# A table of volume per atom, band gap and density for crystals that contain zinc

We calculated the volume per atom, band gap and density of 18 crystals that contain zinc with AM05, using Quantum ESPRESSO 7.5. The results are shown in the table below. The mean atomic mass is given for reference. It follows from the formula and is not something the calculations produce.

<table>
<tr><th>crystal</th><th>structure</th><th>volume per atom (Å³)</th><th>band gap (eV)</th><th>mean atomic mass (u)</th><th>density (g/cm³)</th></tr>
<tr><td>MgZnO2</td><td>P4/mmm</td><td>9.597</td><td>1.50</td><td>30.42</td><td>5.3</td></tr>
<tr><td>ZnF2</td><td>rutile</td><td>11.738</td><td>3.60</td><td>34.46</td><td>4.9</td></tr>
<tr><td>ZnBeS2</td><td>P3m1</td><td>16.748</td><td>3.01</td><td>34.63</td><td>3.4</td></tr>
<tr><td>ZnO</td><td>wurtzite</td><td>11.842</td><td>0.74</td><td>40.69</td><td>5.7</td></tr>
<tr><td>KZnP</td><td>P-6m2</td><td>23.931</td><td>0.89</td><td>45.15</td><td>3.1</td></tr>
<tr><td>ZnS</td><td>wurtzite</td><td>19.260</td><td>2.20</td><td>48.72</td><td>4.2</td></tr>
<tr><td>CdZnS2</td><td>P3m1</td><td>22.057</td><td>1.35</td><td>60.48</td><td>4.6</td></tr>
<tr><td>YZn5</td><td>P6/mmm</td><td>16.047</td><td>0.00</td><td>69.30</td><td>7.2</td></tr>
<tr><td>Zn3HgSeS3</td><td>P3m1</td><td>21.550</td><td>0.77</td><td>71.49</td><td>5.5</td></tr>
<tr><td>ZrZnCu2Se4</td><td>I-42m</td><td>22.548</td><td>0.77</td><td>74.95</td><td>5.5</td></tr>
<tr><td>KZnSb</td><td>P-6m2</td><td>30.992</td><td>0.51</td><td>75.41</td><td>4.0</td></tr>
<tr><td>YZn</td><td>CsCl type</td><td>21.892</td><td>0.00</td><td>77.14</td><td>5.9</td></tr>
<tr><td>Zn4TeSe3</td><td>Pm-3m</td><td>19.451</td><td>0.00</td><td>78.25</td><td>6.7</td></tr>
<tr><td>Zn3SbAs</td><td>Pm-3m</td><td>21.668</td><td>0.00</td><td>78.56</td><td>6.0</td></tr>
<tr><td>ZrZnCuAgSe4</td><td>I-4</td><td>24.006</td><td>0.83</td><td>80.49</td><td>5.6</td></tr>
<tr><td>ZrZnAg2Se4</td><td>I-42m</td><td>25.695</td><td>0.90</td><td>86.03</td><td>5.6</td></tr>
<tr><td>Zn2Hg2SeS3</td><td>P3m1</td><td>23.202</td><td>0.18</td><td>88.39</td><td>6.3</td></tr>
<tr><td>ZnHgTeSe</td><td>R3m</td><td>28.654</td><td>0.00</td><td>118.14</td><td>6.8</td></tr>
</table>

- The volume per atom spans a range from 9.597 Å³ for MgZnO2 up to 30.992 Å³ for KZnSb. These are the smallest and largest values in the table.
- In this table, a higher mean atomic mass mostly comes with a larger volume per atom. We should read this as a tendency, since not every pair of crystals follows it.
- Zn4TeSe3 does not follow this pattern. Its mean atomic mass of 78.25 u is higher than the 45.15 u of KZnP, yet its volume per atom, 19.451 Å³, is smaller than that of KZnP (23.931 Å³).